Calculated outward shift of the neighbours and defect formation energy of point defects in crystals that contain arsenic

The table below lists the outward shift of the neighbours and defect formation energy of 10 point defects in crystals that contain arsenic, as calculated with PBE in VASP 6.6.1.

```
crystal       crystal structure                                                     defect  mean outward shift of neighbours (Å)  defect formation energy (eV)
Ga2AsN                     P3m1                                N vacancy, cell of 35 atoms                                 −0.24                          0.05
Rb6AsP                    P-6m2  Rb vacancy (next to 3 As, 1 P and 7 Rb), cell of 23 atoms                                 −0.21                          0.51
In2AsP                     Pmm2                 As vacancy (site 3 of 3), cell of 23 atoms                                 −0.15                          2.29
AlGaInAs3                  P3m1                        Al-on-In antisite, cell of 24 atoms                                 −0.14                         −0.62
Al4SbAs2P                    Pm                 As vacancy (site 2 of 2), cell of 31 atoms                                 −0.12                          3.11
Al2Ga2Sb2AsP                 Pm          Al-on-Sb antisite (site 2 of 2), cell of 32 atoms                                 −0.12                          1.67
In5As3P2                    R3m           As-on-P antisite (site 1 of 2), cell of 30 atoms                                  0.07                         −0.04
Al8Sb3As2P3                P3m1           Al-on-P antisite (site 3 of 3), cell of 48 atoms                                  0.14                          3.52
In2SbAs                    R-3m                               As vacancy, cell of 27 atoms                                  0.34                          0.46
BaPd2As2                 I4/mmm                               As vacancy, cell of 24 atoms                                  0.49                          0.87
```

No clear relation between defect formation energy and outward shift of the neighbours is apparent in this table. A mean outward shift of the neighbours of −0.17 Å is obtained for the 3 crystals that contain gallium, against 0.08 Å for all others. The largest outward shift of the neighbours in the table belongs to the As vacancy in BaPd2As2 (0.49 Å). The smallest belongs to the N vacancy in Ga2AsN (−0.24 Å).